### Point defects in crystals that contain tellurium: maximum shift of a host atom, outward shift of the neighbours and defect formation energy

Calculated maximum shift of a host atom, outward shift of the neighbours and defect formation energy are given for 9 point defects in crystals that contain tellurium. The calculations used MACE-MPA-0+D3(BJ) and were run in MACE 0.3.16.

| crystal | crystal structure | defect | max. shift of a host atom (Å) | mean outward shift of neighbours (Å) | defect formation energy (eV) |
|---|---|---|---|---|---|
| Mo4TeSe3S4 | P3m1 | Se-on-S antisite (site 4 of 4), cell of 36 atoms | 0.02 | 0.0 | 0.37 |
| NaSbTe2 | R-3m | Te-on-Na antisite, cell of 28 atoms | 0.06 | 0.0 | 1.89 |
| Mo4Te2Se3S3 | Pm | Te vacancy (site 1 of 2), cell of 23 atoms | 0.05 | 0.0 | 1.73 |
| Bi3SbTe6 | R3m | Bi-on-Te antisite (site 4 of 6), cell of 30 atoms | 0.07 | -0.1 | 0.54 |
| BiSb3Te5Se | Cm | Sb vacancy (site 3 of 3), cell of 29 atoms | 0.19 | -0.1 | 1.24 |
| Ga2In2Te5S | Cm | Ga vacancy (site 2 of 2), cell of 29 atoms | 0.97 | -0.1 | 1.62 |
| WMoTe2S2 | P3m1 | Te vacancy (next to 3 W), cell of 23 atoms | 0.14 | -0.1 | 1.62 |
| Mo4TeSe4S3 | P3m1 | Mo vacancy (site 2 of 4), cell of 47 atoms | 0.16 | -0.1 | 4.42 |
| Zn3HgTe2Se2 | Pmm2 | Zn-on-Hg antisite, cell of 32 atoms | 0.17 | -0.2 | -0.75 |

At the upper end of the maximum shift of a host atom range is the Ga vacancy in Ga2In2Te5S with 0.97 Å. At the lower end is the Se-on-S antisite in Mo4TeSe3S4 with 0.02 Å. In general, the outward shift of the neighbours is smaller where the maximum shift of a host atom is larger. The relation is a tendency, not a rule. The Ga vacancy in Ga2In2Te5S and the Zn-on-Hg antisite in Zn3HgTe2Se2 do not follow this tendency. The Ga vacancy in Ga2In2Te5S has the larger maximum shift of a host atom (0.97 Å against 0.17 Å), but its outward shift of the neighbours (-0.1 Å) is larger than that of the Zn-on-Hg antisite in Zn3HgTe2Se2 (-0.2 Å). The defects carry no charge, and the atoms added or removed are exchanged with the pure elements.